Band gaps across crystals with the rock-salt structure

We calculate the band gaps of 7 crystals with the rock-salt structure with PBE+SOC, running Elk, and collect the results in this table. Before these calculations, we relax all crystal structures with r2SCAN. We derive the mean atomic mass from the chemical formula, not from the calculations.

| crystal | mean atomic mass (u) | band gap (eV) |
|---|---|---|
| SrS | 59.84 | 2.5 |
| PbS | 119.63 | 0.2 |
| KF | 29.05 | 6.2 |
| KBr | 59.50 | 4.3 |
| KCl | 37.27 | 5.2 |
| CaO | 28.04 | 3.6 |
| KI | 83.00 | 3.6 |

Crystals with a larger band gap mostly have a lower mean atomic mass. KCl and CaO run against this tendency: KCl has the larger band gap (5.2 eV against 3.6 eV), yet its mean atomic mass is higher (37.27 u against 28.04 u). The 4 crystals that contain potassium have a mean band gap of 4.8 eV. The others average 2.1 eV. PbS shows the smallest band gap (0.2 eV), while KF shows the largest (6.2 eV). The band gap declines at each step of the series KF 6.2 eV, KCl 5.2 eV, KBr 4.3 eV, KI 3.6 eV, in which one element descends its group.